Table of Fermi velocity and lattice parameter b for crystals of space group Pmmm

The table below gives the Fermi velocity and lattice parameter b of 16 crystals of space group Pmmm, calculated with r2SCAN in the unnamed plane-wave code.

\begin{tabular}{lrr}
\hline
crystal & mean Fermi velocity (×10⁵ m/s) & b (Å) \\
\hline
Cu3Pt & 7.141 & 3.544 \\
CoNiMo2 & 3.571 & 3.717 \\
NiCuPdSn & 6.243 & 3.777 \\
NiCuPdSb & 4.651 & 3.789 \\
Ta2SiGe & 7.886 & 3.806 \\
TiIrSi2 & 4.821 & 3.836 \\
TiNbCu2 & 3.915 & 3.867 \\
PtIrWMo & 5.204 & 3.868 \\
TiPdSi2 & 4.898 & 3.873 \\
MnGaNiRh & 4.902 & 3.954 \\
CoCuAgSn & 3.828 & 3.963 \\
HfWSiGe & 5.667 & 4.046 \\
Ti2ZnSn & 3.559 & 4.065 \\
TiTaAl2 & 4.647 & 4.076 \\
Ag3Pt & 8.586 & 4.098 \\
NiAgW2 & 3.963 & 4.125 \\
\hline
\end{tabular}

The Fermi velocity and the lattice parameter b of these crystals do not follow each other in any clear way.